Calculated bulk modulus and Young's modulus of crystals that contain oxygen

The following values of bulk modulus and Young's modulus for 11 crystals that contain oxygen are calculated, not measured. The calculations used SevenNet-l3i5+D3(BJ) as implemented in SevenNet 0.13.0. The mean atomic mass column is derived from the formula, not from the calculations.

<table>
<tr><th>crystal</th><th>structure</th><th>mean atomic mass (u)</th><th>bulk modulus (GPa)</th><th>Young's modulus (GPa)</th></tr>
<tr><td>LuScAl2O6</td><td>P-3m1</td><td>37</td><td>195</td><td>243.03</td></tr>
<tr><td>Ba4ZrHf2PbO12</td><td>I4/mmm</td><td>70</td><td>150</td><td>218.66</td></tr>
<tr><td>GdY3Sc4O12</td><td>Pm</td><td>40</td><td>165</td><td>197.61</td></tr>
<tr><td>Al3InO6</td><td>Cm</td><td>29</td><td>164</td><td>193.15</td></tr>
<tr><td>LiTaO3</td><td>R3c</td><td>47</td><td>128</td><td>183.25</td></tr>
<tr><td>AlGaCu2O4</td><td>P-3m1</td><td>36</td><td>170</td><td>172.23</td></tr>
<tr><td>Mg4Al6SO12</td><td>I-43m</td><td>21</td><td>98</td><td>105.48</td></tr>
<tr><td>Sr2ZrTiO6</td><td>Amm2</td><td>41</td><td>134</td><td>103.63</td></tr>
<tr><td>LaTaPb2O6</td><td>C2/m</td><td>83</td><td>108</td><td>97.32</td></tr>
<tr><td>MgCdH4O4</td><td>C2/m</td><td>20</td><td>59</td><td>82.94</td></tr>
<tr><td>Na2SnO2</td><td>P2_12_12_1</td><td>39</td><td>35</td><td>56.56</td></tr>
</table>

Of the crystals listed, LuScAl2O6 has the highest Young's modulus (243.03 GPa) and Na2SnO2 the lowest (56.56 GPa). There is a broad tendency for the Young's modulus and the bulk modulus to rise together, with some exceptions. Ba4ZrHf2PbO12 and AlGaCu2O4 run against this trend. The Young's modulus of Ba4ZrHf2PbO12 is higher (218.66 GPa versus 172.23 GPa), while its bulk modulus is lower (150 GPa versus 170 GPa).

Some of the crystals here exist only on paper, and calculations of this sort cannot show which of them can be made.